For 7 crystals that contain magnesium, the table reports the Poisson's ratio, maximum zone-centre phonon frequency without LO shift, bulk modulus and Young's modulus, computed at the r2SCAN+D3(BJ) level in the unnamed code.

```
crystal	structure	Poisson's ratio	max. phonon at Γ, no LO shift (cm⁻¹)	bulk modulus (GPa)	Young's modulus (GPa)
Mg2HfSiO6	R3	0.2506	734.25	173.74	260.01
MgGeN2	P3m1	0.2727	845.66	148.48	202.51
MgZnH4O4	C2/m	0.2292	3825.15	63.65	103.41
MgCuBi	half-Heusler	0.2744	200.74	68.45	92.67
CaMgH4O4	C2/m	0.2362	3826.52	49.62	78.54
LiMgBi	half-Heusler	0.2868	384.02	39.33	50.30
Mg4Hg2Te3Se3	P3m1	0.3664	311.12	44.56	35.73
```

CaMgH4O4 shows the highest maximum zone-centre phonon frequency without LO shift in the set, 3826.52 cm⁻¹, while MgCuBi shows the lowest, 200.74 cm⁻¹. A higher maximum zone-centre phonon frequency without LO shift goes, for most of the crystals, with a lower Poisson's ratio. One case that departs from this is MgGeN2, whose maximum zone-centre phonon frequency without LO shift of 845.66 cm⁻¹ exceeds the 734.25 cm⁻¹ of Mg2HfSiO6, while its Poisson's ratio of 0.2727 is higher than the 0.2506 of Mg2HfSiO6. Separating the 3 crystals that contain oxygen from the others gives mean values of the maximum zone-centre phonon frequency without LO shift of 2795.31 cm⁻¹ and 435.38 cm⁻¹, respectively.